The following table holds calculated values of the refractive index, minimum direct gap and effective hole mass for 9 crystals that contain yttrium. The calculations were done with PBEsol in VASP 6.6.1.

<table>
<tr><th>crystal</th><th>structure</th><th>long-wavelength refractive index</th><th>minimum direct gap (eV)</th><th>hole mass (mₑ)</th></tr>
<tr><td>YTaO4</td><td>I4_1/amd</td><td>1.988</td><td>4.4</td><td>4.849</td></tr>
<tr><td>CsYO2</td><td>P6_3/mmc</td><td>2.003</td><td>3.0</td><td>1.047</td></tr>
<tr><td>YAsO4</td><td>I4_1/a</td><td>2.020</td><td>3.8</td><td>1.743</td></tr>
<tr><td>YSc3O6</td><td>R3</td><td>2.141</td><td>4.3</td><td>1.082</td></tr>
<tr><td>K2Y2S3O</td><td>Pm</td><td>2.159</td><td>2.2</td><td>0.629</td></tr>
<tr><td>LaYGa2O6</td><td>R32</td><td>2.202</td><td>3.9</td><td>1.620</td></tr>
<tr><td>YAlGaN3</td><td>Imm2</td><td>2.529</td><td>1.5</td><td>0.436</td></tr>
<tr><td>YGa2N3</td><td>P3m1</td><td>2.693</td><td>1.4</td><td>1.025</td></tr>
<tr><td>YAlS3</td><td>R-3c</td><td>2.874</td><td>1.3</td><td>0.439</td></tr>
</table>

Where the minimum direct gap is larger, the effective hole mass is mostly larger too. Against this tendency, YSc3O6 has a larger minimum direct gap than YAsO4 (4.3 eV against 3.8 eV) and still a smaller effective hole mass (1.082 mₑ against 1.743 mₑ). A mean minimum direct gap of 3.6 eV is found for the 6 crystals that contain oxygen, compared with 1.4 eV for the rest. The minimum direct gap ranges from 1.3 eV for YAlS3 to 4.4 eV for YTaO4.